### Calculated minimum optical phonon frequency and elastic constant C12 for crystals that contain aluminium

The minimum optical phonon frequency and elastic constant C12 shown for these 16 crystals that contain aluminium come from PBEsol calculations run in the unnamed plane-wave code.

```
crystal    structure  min. optical phonon at Γ (cm⁻¹)  C12 (GPa)
Ta2Al5Cu      P4/mmm                            38.59     140.28
TiAlPt2       P4/mmm                            79.20     140.96
Al3Cu2Ru      P4/mmm                           121.93     124.97
AlMoN2          P3m1                           164.96     148.97
ScAlN2        P4/mmm                           190.09      63.97
ScAlN2          P3m1                           209.25     120.16
Al4CuIr5      P4/mmm                            63.79     171.08
Ti3Ta3Al2        R32                            74.88     111.70
AlRh7          Fm-3m                           123.48     204.30
Al5RhW2       P4/mmm                            82.29     166.80
AlGa4N5          R3m                            87.86     118.34
Al2Ru3Mo3        R32                            98.10     180.56
Al2NiPt       I4/mmm                            83.80      94.86
V2AlFe3       P4/mmm                           147.91     162.83
Al5GaP3N3       P3m1                            59.30      73.55
TiAl5AgMo     P4/mmm                           130.32      92.31
```

Sorting the table by minimum optical phonon frequency leaves the elastic constant C12 without a clear pattern. For Al3Cu2Ru and AlRh7, the minimum optical phonon frequency is close, at 121.93 cm⁻¹ and 123.48 cm⁻¹. The elastic constant C12, at 124.97 GPa and 204.30 GPa, is not.